Mean nearest-neighbour distance and surface energy of films with (10-10) faces

For 15 films with (10-10) faces, mean nearest-neighbour distance and surface energy were calculated with PET-OMat-S in UPET 0.3.1, and the table gives the results.

\begin{tabular}{lrrrr}
\hline
crystal & crystal structure & film & mean nearest-neighbour distance (Å) & surface energy (J/m²) \\
\hline
Al5Mo(10-10) & P6\_322 & 8.5 Å & 2.687 & 1.91 \\
AgPtBi2(10-10) & P-3m1 & 11.5 Å & 2.828 & 0.49 \\
PtSn(10-10) & NiAs type & 7.1 Å & 2.727 & 0.78 \\
MgTe(10-10) & NiAs type & 14.7 Å & 2.944 & 0.39 \\
CoRh(10-10) & NiAs type & 6.8 Å & 2.518 & 2.00 \\
KBiS2(10-10) & R-3m & 4.8 Å & 2.691 & 0.34 \\
Ce2ZrO6(10-10) & P-3m1 & 13.0 Å & 2.164 & 1.18 \\
Ni3C(10-10) & R-3c & 6.5 Å & 1.836 & 2.20 \\
TiNbAlC(10-10) & P-3m1 & 10.6 Å & 2.287 & 2.55 \\
CoAg(10-10) & R-3m & 6.2 Å & 2.524 & 0.95 \\
CdPbSe2(10-10) & P6\_3mc & 7.3 Å & 2.729 & 0.09 \\
ReMo(10-10) & R-3m & 6.4 Å & 2.645 & 2.89 \\
MgGeN2(10-10) & R-3m & 4.3 Å & 2.000 & 2.08 \\
AcN(10-10) & wurtzite & 3.7 Å & 2.400 & 0.62 \\
ZrHf2CN2(10-10) & P-3m1 & 5.6 Å & 2.081 & 2.55 \\
\hline
\end{tabular}

As a rule, though not in every case, the crystals with a larger mean nearest-neighbour distance have a lower surface energy. ReMo(10-10) and Ce2ZrO6(10-10) go against this tendency. The mean nearest-neighbour distance of ReMo(10-10) is 2.645 Å and that of Ce2ZrO6(10-10) is 2.164 Å, but the surface energy of ReMo(10-10), 2.89 J/m², is higher than that of Ce2ZrO6(10-10), 1.18 J/m². The mean nearest-neighbour distance is largest for MgTe(10-10) and smallest for Ni3C(10-10). Al5Mo(10-10) and PtSn(10-10) match in mean nearest-neighbour distance (2.687 Å against 2.727 Å) but not in surface energy (1.91 J/m² against 0.78 J/m²).